For 10 crystals that contain oxygen we list here the band gaps, which were obtained from calculations with LDA, carried out in Quantum ESPRESSO 7.5. The column of mean atomic masses is derived from the formulae and does not depend on the calculations.

| crystal | mean atomic mass (u) | band gap (eV) |
|---|---|---|
| GaAuO2 (P6_3/mmc) | 74.67 | 0.00 |
| Ba2LaRu3O9 (P-3m1) | 57.38 | 0.00 |
| HfWO5 (Pmn2_1) | 63.19 | 0.67 |
| Ag4WO4 (I4/mmm) | 75.48 | 0.92 |
| Ta2O5 (I4/mmm) | 63.13 | 1.59 |
| VInO4 (Cmcm) | 38.29 | 3.22 |
| MgScGaO4 (R3m) | 29.00 | 3.42 |
| ZrHfO4 (Cmmm) | 55.62 | 3.66 |
| ZrHfO4 (P2_1) | 55.62 | 3.70 |
| LaYO3 (C2/m) | 55.16 | 3.75 |

The band gap broadly moves against the mean atomic mass, so that crystals whose mean atomic mass is higher tend to have a band gap that is smaller. Compare Ag4WO4 and Ba2LaRu3O9. Although the mean atomic mass of Ag4WO4 is higher (75.48 u against 57.38 u), its band gap (0.92 eV) is larger than the 0.00 eV of Ba2LaRu3O9.